## Calculated maximum shift of a host atom and outward shift of the neighbours for point defects in crystals that contain gallium

For 13 point defects in crystals that contain gallium I have put together the maximum shift of a host atom and outward shift of the neighbours below. None of these numbers are measured. They come from MACE-MPA-0 calculations run in MACE 0.3.16.

| crystal | crystal structure | defect | max. shift of a host atom (Å) | mean outward shift of neighbours (Å) |
|---|---|---|---|---|
| ScGaCu2O4 | P-3m1 | Cu-on-Sc antisite, cell of 32 atoms | 0.017 | 0.005 |
| Ga3SbAsP | P3m1 | Ga-on-As antisite, cell of 24 atoms | 0.048 | −0.029 |
| Al5GaAs6 | P3m1 | Ga-on-As antisite (site 1 of 6), cell of 48 atoms | 0.049 | 0.046 |
| CaGa2GeTe | P6_3mc | Ge-on-Ga antisite (next to 1 Ga and 3 Te), cell of 30 atoms | 0.072 | 0.039 |
| GaIn2SbAs2 | P3m1 | Sb-on-As antisite (site 2 of 4), cell of 36 atoms | 0.131 | 0.128 |
| GaIn5N6 | P3m1 | N vacancy (site 3 of 6), cell of 35 atoms | 0.132 | −0.129 |
| Ga3In4As7 | C2 | In-on-Ga antisite (site 2 of 2), cell of 28 atoms | 0.141 | 0.133 |
| Al2GaInSe6 | R3 | In-on-Al antisite (site 2 of 2), cell of 40 atoms | 0.189 | 0.148 |
| YGa3Pt | I-4m2 | Y-on-Pt antisite, cell of 25 atoms | 0.204 | 0.203 |
| ScGa2InO6 | P3m1 | O vacancy (next to 1 Ga and 3 In), cell of 29 atoms | 0.264 | 0.078 |
| MgGa2O4 | Imma | Ga vacancy (4-fold site), cell of 27 atoms | 0.277 | 0.219 |
| Ga2O3 | C2/m | O vacancy (site 2 of 3), cell of 29 atoms | 0.331 | 0.007 |
| Al3GaP4 | P-43m | P vacancy, cell of 31 atoms | 0.448 | −0.343 |

I could not find any clear connection between the maximum shift of a host atom and the outward shift of the neighbours in these crystals. With a maximum shift of a host atom of 0.131 Å, the Sb-on-As antisite in GaIn2SbAs2 is very close to the N vacancy in GaIn5N6 at 0.132 Å. Even so, the outward shift of the neighbours of the Sb-on-As antisite in GaIn2SbAs2 is 0.128 Å, clearly apart from the −0.129 Å of the N vacancy in GaIn5N6.